## Films with (101) faces: work function and density of states near the Fermi level

For 8 films with (101) faces, the work function and density of states near the Fermi level were calculated in GPAW 26.7.0 at the WC level and are listed in the table. Before these calculations, all structures had been relaxed with PBE.

```
crystal        crystal structure                    film  work function (eV)  DOS within 0.2 eV of the Fermi level (states/eV per atom)
PdPt(101)                 P4/mmm                  11.4 Å                5.54                                                        2.1
FeNi2Ru(101)                   –  8 Å, Ru at the surface                5.28                                                        1.2
FeNi(101)                      –  8 Å, Fe at the surface                4.99                                                        0.9
CuO(101)                P4_2/mmc                   5.1 Å                5.70                                                        0.7
WSi2(101)                 I4/mmm                   6.0 Å                5.03                                                        0.7
Ti3H4F2(101)                   –   8 Å, F at the surface                4.30                                                        0.6
Ti3H4Cl2(101)                  –  8 Å, Cl at the surface                3.85                                                        0.4
Al2Cu(101)                I4/mcm                   7.6 Å                4.50                                                        0.4
```

The density of states near the Fermi level and the work function tend to rise together: where the density of states near the Fermi level is higher, the work function is usually larger. FeNi2Ru(101) goes against this tendency. Its density of states near the Fermi level is higher than that of CuO(101) (1.2 states/eV per atom against 0.7 states/eV per atom), yet its work function is smaller (5.28 eV against 5.70 eV).